Calculated values of Poisson's ratio, Young's modulus and volume per atom are given below for 6 crystals with the bcc structure. All were obtained with WC in SIESTA.

| crystal | Poisson's ratio | Young's modulus (GPa) | volume per atom (Å³) |
|---|---|---|---|
| Na | 0.3173 | 9.79 | 36.433 |
| Sr | 0.2447 | 23.39 | 49.078 |
| Ta | 0.3525 | 187.30 | 17.704 |
| Fe | 0.3070 | 243.75 | 11.014 |
| Mo | 0.3046 | 330.57 | 15.506 |
| W | 0.2948 | 410.26 | 15.823 |

Values of the volume per atom range from 11.014 Å³ for Fe to 49.078 Å³ for Sr. The Young's modulus and the volume per atom tend to move in opposite directions, a higher Young's modulus usually being accompanied by a smaller volume per atom. The tendency does not hold for W compared with Fe. With Young's modulus values of 410.26 GPa and 243.75 GPa, their volumes per atom are 15.823 Å³ and 11.014 Å³, so the volume per atom of W is larger.